## Calculated formation energy, mean nearest-neighbour distance and density of crystals that contain arsenic

This table lists the formation energy, mean nearest-neighbour distance and density of 15 crystals that contain arsenic. All values were calculated with rVV10 in VASP 6.6.1.

| crystal | structure | formation energy (eV/atom) | mean nearest-neighbour distance (Å) | density (g/cm³) |
|---|---|---|---|---|
| AlB2AsN2 | Cm | −0.4421 | 1.62 | 2.90 |
| As2TeH4C | P2_1/c | 0.5118 | 1.63 | 3.23 |
| B2AsN | P-6m2 | 0.6872 | 1.77 | 3.29 |
| AlB5As6 | P-62m | 0.4304 | 2.01 | 3.57 |
| AlBAs2 | P3m1 | 0.2452 | 2.25 | 4.30 |
| AsTeS2 | P1 | −0.0986 | 2.36 | 3.88 |
| In4As3N | P-43m | −0.0183 | 2.44 | 5.54 |
| AlAs2P | P-3m1 | −0.0439 | 2.45 | 3.73 |
| AlIn6As2P5 | R3m | −0.2372 | 2.57 | 4.52 |
| Mg3Sb2As2P2 | Cmm2 | −0.1118 | 2.68 | 3.51 |
| Al2InAs3 | P3m1 | 0.1041 | 2.70 | 4.68 |
| Mg3Sb2As4 | P-43m | −0.1127 | 2.77 | 3.87 |
| AsPTe3 | C2/m | 0.1011 | 2.84 | 5.67 |
| Ca2In2SbAs | P4mm | −0.5494 | 2.90 | 4.62 |
| PbBiAsI2 | P-6m2 | −0.2620 | 3.13 | 5.44 |

In this set, PbBiAsI2 has the largest mean nearest-neighbour distance: 3.13 Å. AlB2AsN2 lies at the other end, with 1.62 Å. Now compare density and mean nearest-neighbour distance. Crystals with a higher density mostly have a larger mean nearest-neighbour distance as well. This is a tendency, not a strict rule. The trend does not hold for every pair. Compare AlBAs2 with Mg3Sb2As2P2. The density of AlBAs2 is 4.30 g/cm³, that of Mg3Sb2As2P2 is 3.51 g/cm³. But the mean nearest-neighbour distance of AlBAs2 is smaller, at 2.25 Å against 2.68 Å.